This table covers 19 crystals that contain aluminium. For each crystal it gives lattice thermal conductivity at 300 K and formation energy, as calculated with PET-MAD-S 1.6 in UPET 0.3.1.

| crystal | structure | lattice thermal conductivity at 300 K (W/(m K)) | formation energy (eV/atom) |
|---|---|---|---|
| AlGa2InAs4 | P3m1 | 20.89 | -0.440 |
| Al2Ga2InAs5 | Imm2 | 19.62 | -0.488 |
| Al3InN4 | P3m1 | 96.72 | -1.178 |
| Al2Ga2SbP3 | Amm2 | 24.00 | -0.462 |
| AlBP2 | R3m | 79.86 | -0.340 |
| Al2InN3 | P-3m1 | 10.88 | -0.838 |
| AlIn3As2P2 | R3m | 21.40 | -0.423 |
| AlInAsP | P3m1 | 35.49 | -0.485 |
| AlIn5As2P4 | P3m1 | 13.69 | -0.258 |
| Al3SbP2 | Imm2 | 31.22 | -0.523 |
| GaAlP2 | R3m | 52.23 | -0.630 |
| Al2GaSb2As | Cm | 26.36 | -0.337 |
| Sc3AlN4 | R-3m | 19.79 | -1.998 |
| ScAlN2 | R3m | 75.30 | -1.645 |
| GaAl3As4 | R3m | 43.18 | -0.572 |
| YAl2N3 | P-3m1 | 8.12 | -1.420 |
| AlCuSeS | I2_12_12_1 | 4.61 | -0.868 |
| Al3BN4 | P-43m | 103.07 | -1.334 |
| ScAl5N6 | P3m1 | 97.12 | -1.643 |

Of the crystals in the table, Al3BN4 has the highest lattice thermal conductivity at 300 K, at 103.07 W/(m K). The lowest lattice thermal conductivity at 300 K belongs to AlCuSeS, at 4.61 W/(m K). Across this table, knowing the lattice thermal conductivity at 300 K of a crystal says little about its formation energy. For Al2Ga2InAs5 the lattice thermal conductivity at 300 K is 19.62 W/(m K), close to the 19.79 W/(m K) of Sc3AlN4. The formation energy of Al2Ga2InAs5, -0.488 eV/atom, differs clearly from the -1.998 eV/atom of Sc3AlN4.